A table of maximum gap near the Fermi level and substitution energy for iridium-doped crystals

Here are the maximum gap near the Fermi level and substitution energy I calculated for 9 iridium-doped crystals, using PBEsol as implemented in the unnamed code.

| crystal | crystal structure | defect | max. gap near the Fermi level (eV) | substitution energy (eV) |
|---|---|---|---|---|
| InGaZnO4 | R3m | Ir-doped, cell of 28 atoms | 0.7 | 6.086 |
| Zr2InPd2Sb | I-42d | Ir-doped, cell of 24 atoms | 0.5 | 0.183 |
| LiLa2FeO6 | R-3 | Ir-doped, cell of 40 atoms | 0.4 | 1.963 |
| SrTiO3 | cubic perovskite | Ir-doped, cell of 40 atoms | 0.9 | 7.644 |
| NbCu3S4 | P-43m | Ir-doped, cell of 32 atoms | 0.5 | 4.887 |
| TaInO4 | P2/c | Ir-doped, cell of 24 atoms | 1.6 | 8.630 |
| PbTiO3 | P4mm | Ir-doped, cell of 40 atoms | 1.4 | 3.821 |
| LiNbO3 | R3c | Ir-doped, cell of 40 atoms | 1.4 | 7.897 |
| In2S3 | R-3c | Ir-doped, cell of 30 atoms | 0.3 | 0.655 |

No crystal in the table has a maximum gap near the Fermi level above that of Ir-doped TaInO4, which is 1.6 eV, or below that of Ir-doped In2S3, which is 0.3 eV. The substitution energy and the maximum gap near the Fermi level broadly go together here, so that a higher substitution energy usually comes with a larger maximum gap near the Fermi level.

An example that does not follow the pattern is Ir-doped InGaZnO4, whose substitution energy of 6.086 eV exceeds the 3.821 eV of Ir-doped PbTiO3, while the maximum gap near the Fermi level of Ir-doped InGaZnO4 (0.7 eV) is smaller than that of Ir-doped PbTiO3 (1.4 eV). Averaged over the 6 crystals that contain oxygen, the maximum gap near the Fermi level is 1.1 eV, compared with 0.4 eV for the rest.

The defects considered are neutral, and the energies are for exchanging atoms with the pure elements.